Computed defect formation energy, outward shift of the neighbours and maximum shift of a host atom of zirconium vacancies

I ran PBEsol calculations in VASP for 12 zirconium vacancies, and the table gives the resulting defect formation energy, outward shift of the neighbours and maximum shift of a host atom.

```
crystal	crystal structure	defect	defect formation energy (eV)	mean outward shift of neighbours (Å)	max. shift of a host atom (Å)
Zr3Hf3CN5	P2/m	Zr vacancy (next to 6 N), cell of 23 atoms	3.180	0.075	0.081
Zr3Ge3N8	R-3m	Zr vacancy (6-fold site), cell of 27 atoms	10.949	0.069	0.082
Zr3TaC4	R-3m	Zr vacancy (site 2 of 2), cell of 31 atoms	9.235	0.083	0.086
ZrTi2N3	P-3m1	Zr vacancy, cell of 23 atoms	3.189	0.041	0.087
ZrWN2	P-6	Zr vacancy (6-fold site), cell of 35 atoms	4.433	0.000	0.097
Zr2Al	P6_3/mmc	Zr vacancy (11-fold site), cell of 35 atoms	2.652	-0.078	0.117
ZrHfCN	R3m	Zr vacancy, cell of 27 atoms	5.743	0.105	0.123
ZrHfTiN3	Imm2	Zr vacancy, cell of 29 atoms	3.088	0.055	0.131
Ba2ZrTiO6	Fm-3m	Zr vacancy, cell of 39 atoms	15.499	0.104	0.143
ZrHfSe4	I-4m2	Zr vacancy, cell of 29 atoms	6.125	0.004	0.186
ZrPtSi2	Pmc2_1	Zr vacancy, cell of 31 atoms	2.386	-0.071	0.317
Zr2Ta3	R-3m	Zr vacancy, cell of 34 atoms	0.448	-0.171	1.044
```

As a rule, though not without exceptions, a larger outward shift of the neighbours goes together with a higher defect formation energy in this table. This does not hold for the Zr vacancy in Zr3Hf3CN5 and the Zr vacancy in ZrHfSe4. Although the outward shift of the neighbours of the Zr vacancy in Zr3Hf3CN5 is larger (0.075 Å compared with 0.004 Å), its defect formation energy is lower (3.180 eV compared with 6.125 eV).

A comparison of the Zr vacancy in ZrHfCN with the Zr vacancy in Zr3Ge3N8 also runs against the trend. With 0.105 Å against 0.069 Å, the Zr vacancy in ZrHfCN has the larger outward shift of the neighbours, but its defect formation energy of 5.743 eV is lower than that of the Zr vacancy in Zr3Ge3N8, which is 10.949 eV. The largest outward shift of the neighbours in the table belongs to the Zr vacancy in ZrHfCN (0.105 Å), and the smallest to the Zr vacancy in Zr2Ta3 (−0.171 Å). Only neutral defects are considered here, and the energies assume exchange of atoms with the pure elements.